### Point defects in crystals that contain hafnium: maximum atomic spin moment and distance to the site's neighbours

The maximum atomic spin moment and distance to the site's neighbours of 10 point defects in crystals that contain hafnium are given in the table below. None of these values is measured: each was calculated with PBE in VASP 6.6.1.

\begin{tabular}{lrrrr}
\hline
crystal & crystal structure & defect & max. spin moment of an atom (μB) & mean distance to neighbours (Å) \\
\hline
HfSn3O8 & P2/m & 6.25\% N & 0.591 & 2.134 \\
Hf2SiGeO8 & I-4 & 12.5\% N & 0.523 & 1.835 \\
HfSiC2 & R3m & Sb-doped, +2.25\% biaxial strain in the (0001) plane, cell of 28 atoms & 0.080 & 2.233 \\
HfNi5 & F-43m & Pt-doped, cell of 24 atoms & 0.176 & 2.455 \\
Li2HfWO6 & R3 & Pt-doped, cell of 40 atoms & 0.742 & 2.176 \\
HfGeO4 & Cmmm & 25\% N & 0.529 & 2.073 \\
HfS2 & – & 7.14\% Sb, sheet & 0.223 & 2.992 \\
HfZn2SnO6 & R3 & 12.5\% Ag & 0.357 & 2.221 \\
HfSnO4 & P-4m2 & V-doped, cell of 24 atoms & 0.849 & 1.874 \\
ZrHf3O8 & Pmm2 & Nb-doped, cell of 24 atoms & 0.740 & 2.007 \\
\hline
\end{tabular}

Broadly speaking, the maximum atomic spin moment falls as the distance to the site's neighbours rises, though there are some exceptions. Pt-doped Li2HfWO6 and Hf2SiGeO8 with 12.5% N are a case where the tendency fails, since Pt-doped Li2HfWO6 has the larger distance to the site's neighbours (2.176 Å compared with 1.835 Å) but a maximum atomic spin moment that is larger (0.742 μB compared with 0.523 μB).

Likewise, HfS2 with 7.14% Sb has a larger distance to the site's neighbours than Sb-doped HfSiC2 (2.992 Å and 2.233 Å respectively), but the maximum atomic spin moment of HfS2 with 7.14% Sb is larger, with 0.223 μB against 0.080 μB. The distance to the site's neighbours is largest for HfS2 with 7.14% Sb, at 2.992 Å, and smallest for Hf2SiGeO8 with 12.5% N, at 1.835 Å. The mean distance to the site's neighbours is 2.046 Å for the 7 crystals that contain oxygen and 2.560 Å for all the others.